## Point defects in crystals that contain iron: calculated distance to the site's neighbours and change in volume per atom

The table lists the distance to the site's neighbours and change in volume per atom of 8 point defects in crystals that contain iron, as calculated with SevenNet-l3i5 in SevenNet.

\begin{tabular}{lrrrr}
\hline
crystal & crystal structure & defect & mean distance to neighbours (Å) & change in volume (\%) \\
\hline
AlFe & CsCl type & Ga-doped, cell of 32 atoms & 2.479 & 0.124 \\
Ga3Fe & P4\_2/mnm & 8.33\% Ge & 2.413 & -0.189 \\
Fe2Ni & I4/mmm & 20\% Cu & 2.545 & 0.589 \\
FePd & R-3m & 25\% Mn & 2.701 & -1.226 \\
Fe2Co3Ni3 & Fmmm & 16.7\% Al & 2.540 & 1.956 \\
FeCo3S8 & R-3 & Se-doped, cell of 24 atoms & 2.340 & 1.288 \\
FeNi5Pt2 & P4/mmm & 5\% Pd & 2.655 & 1.213 \\
AlFe3 & Fm-3m & Mn-doped, cell of 32 atoms & 2.448 & -0.698 \\
\hline
\end{tabular}

No clear connection between the distance to the site's neighbours and the change in volume per atom can be seen among these crystals. The change in volume per atom is largest for Fe2Co3Ni3 with 16.7% Al, at 1.956 %, and smallest for FePd with 25% Mn, at -1.226 %.